### Table of mean nearest-neighbour distance, band gap, electron affinity and ionisation energy, single layers

Below are 6 single layers. For each, mean nearest-neighbour distance, band gap, electron affinity and ionisation energy were calculated with RPBE+D3, using VASP 6.6.1.

\begin{tabular}{lrrrr}
\hline
crystal & mean nearest-neighbour distance (Å) & band gap (eV) & electron affinity (eV) & ionisation energy (eV) \\
\hline
LiBiCl4 & 2.7051 & 3.0 & 4.51 & 7.504 \\
BiSbTeSe2 & 2.9245 & 0.9 & 4.66 & 5.563 \\
As2S3 & 2.3158 & 1.0 & 4.51 & 5.522 \\
Bi2Sb2Te3Se3 & 2.9251 & 0.7 & 4.51 & 5.257 \\
As2Se3 & 2.5146 & 0.7 & 4.37 & 5.072 \\
As2Te3 & 2.7324 & 0.6 & 4.11 & 4.690 \\
\hline
\end{tabular}

BiSbTeSe2 has the largest electron affinity in the table, 4.66 eV. The smallest electron affinity belongs to As2Te3, with 4.11 eV. Crystals with a higher ionisation energy mostly have a larger electron affinity as well. Compare LiBiCl4 and BiSbTeSe2. For LiBiCl4, the ionisation energy is 7.504 eV, for BiSbTeSe2 it is 5.563 eV. So the ionisation energy of LiBiCl4 is higher. But the electron affinity of LiBiCl4, 4.51 eV, is smaller than that of BiSbTeSe2, 4.66 eV. The mean electron affinity is 4.56 eV for the 3 crystals that contain bismuth. It is 4.33 eV for the rest.